Calculated band gap, effective electron mass, density and effective hole mass for crystals that contain lithium

For 14 crystals that contain lithium, the band gap, effective electron mass, density and effective hole mass given below were calculated with vdW-DF-cx using SIESTA 5.4.2.

| crystal | band gap (eV) | electron mass (mₑ) | density (g/cm³) | hole mass (mₑ) |
|---|---|---|---|---|
| Li2WSnO6 (R3) | 2.5 | 0.7 | 6.401 | 2.8 |
| NaLiTaNbO6 (R3) | 3.0 | 1.1 | 5.798 | 2.3 |
| LiLa4AgO8 (Cmmm) | 0.8 | 2.3 | 6.927 | 1.5 |
| Li4HI3 (Pm-3m) | 3.3 | 0.5 | 3.465 | 1.3 |
| LiLa4AuO8 (Cmmm) | 1.4 | 0.6 | 7.599 | 1.2 |
| Li2ZnO2 (P2_1/c) | 2.3 | 0.5 | 3.573 | 1.1 |
| LiNbSe2O7 (Cmcm) | 2.3 | 0.9 | 4.215 | 1.1 |
| Li4AgF5 (I4/mmm) | 0.6 | 0.9 | 3.558 | 1.0 |
| LiAsBr4 (C2/m) | 1.9 | 0.6 | 4.158 | 1.0 |
| LiZrAlPd (F-43m) | 0.8 | 0.9 | 6.044 | 0.9 |
| LiAlSe2 (R3m) | 0.8 | 0.2 | 3.413 | 0.7 |
| Li3P (P6_3/mmc) | 0.7 | 0.3 | 1.415 | 0.7 |
| Li2ZnSnS4 (I-4) | 2.1 | 0.4 | 3.144 | 0.6 |
| NaLi2P (Heusler) | 1.4 | 0.3 | 1.796 | 0.4 |

Comparing any two crystals, the one with the larger effective electron mass usually has the higher density too. The tendency does not hold for NaLiTaNbO6 and LiLa4AuO8. Although NaLiTaNbO6 has the larger effective electron mass, 1.1 mₑ compared with 0.6 mₑ, its density of 5.798 g/cm³ is lower than the 7.599 g/cm³ of LiLa4AuO8.

LiNbSe2O7 and Li2WSnO6 form a further exception: LiNbSe2O7 has the larger effective electron mass (0.9 mₑ against 0.7 mₑ), yet its density of 4.215 g/cm³ is lower than the 6.401 g/cm³ of Li2WSnO6. The 6 crystals that contain oxygen have a mean density of 5.752 g/cm³, the others one of 3.374 g/cm³.